The table below lists 10 films with (001) faces together with their work function and density of states near the Fermi level, all of which were calculated with LDA in SIESTA 5.4.2. Before these calculations, the crystal structures had been relaxed with a different method, namely PBEsol.

```
crystal       crystal structure    film  work function (eV)  DOS within 0.2 eV of the Fermi level (states/eV per atom)
NbAl12(001)                Im-3   7.6 Å                4.09                                                      0.395
CoRh(001)                  P2/m   6.3 Å                5.18                                                      1.601
WMoC(001)                P2_1/c   9.1 Å                4.19                                                      0.613
CuAuSn2(001)               Pnnm   6.4 Å                4.58                                                      0.659
Zr2N(001)                rutile   8.2 Å                2.72                                                      0.837
Ru(001)                     fcc  16.9 Å                4.97                                                      1.278
NiPd(001)                  C2/m   4.3 Å                5.40                                                      1.716
TiMoSi4(001)               P2/c   5.9 Å                4.80                                                      0.572
MgPb(001)                  Pmma  10.7 Å                3.73                                                      0.411
Hf2NbN3(001)               Cmcm   4.5 Å                2.78                                                      0.498
```

NiPd(001) stands out with a work function of 5.40 eV, the largest in the table, while the work function of Zr2N(001), at 2.72 eV, is the smallest. The table suggests that the density of states near the Fermi level follows the work function in the same direction, so that a larger work function generally goes along with a higher density of states near the Fermi level. A counterexample is provided by NbAl12(001), whose work function of 4.09 eV is larger than the 2.72 eV of Zr2N(001), while its density of states near the Fermi level (0.395 states/eV per atom) is nevertheless lower than the 0.837 states/eV per atom of Zr2N(001).